This table holds calculated minimum direct gaps for 11 crystals that contain oxygen. The method was TASK, run in VASP 6.6.1. All structures had first been relaxed with PBEsol. Unlike the other columns, the mean atomic mass is fixed by the formula. It was not calculated.

| crystal | minimum direct gap (eV) | mean atomic mass (u) |
|---|---|---|
| Mg2ZnO3 (I4/mmm) | 5.28 | 27.0 |
| SrZrO3 (R3c) | 5.12 | 45.4 |
| SrO (rock salt) | 4.94 | 51.8 |
| Mg2CdO3 (I4/mmm) | 4.24 | 34.8 |
| SrTiO3 (R3c) | 2.99 | 36.7 |
| TaVO5 (P-1) | 2.43 | 44.6 |
| ZnO (wurtzite) | 2.13 | 40.7 |
| BaNiO3 (P6_3mc) | 1.64 | 48.8 |
| MgCd5O6 (P31m) | 1.48 | 56.9 |
| ZnCd5O6 (P31m) | 1.02 | 60.3 |
| CdO (wurtzite) | 0.97 | 64.2 |

In most pairs of crystals, the one with the larger minimum direct gap has the lower mean atomic mass. SrO and ZnO break the tendency. With 4.94 eV, the minimum direct gap of SrO is larger than the 2.13 eV of ZnO. Its mean atomic mass, 51.8 u, is higher than the 40.7 u of ZnO. The tendency fails for SrZrO3 and SrTiO3 too. With 5.12 eV against 2.99 eV, SrZrO3 has the larger minimum direct gap. Its mean atomic mass, 45.4 u, is higher than the 36.7 u found for SrTiO3. In minimum direct gap, Mg2ZnO3 leads the table with 5.28 eV. CdO comes last with 0.97 eV. The crystals that contain strontium number 3. They have a mean minimum direct gap of 4.35 eV. For the rest it is 2.40 eV.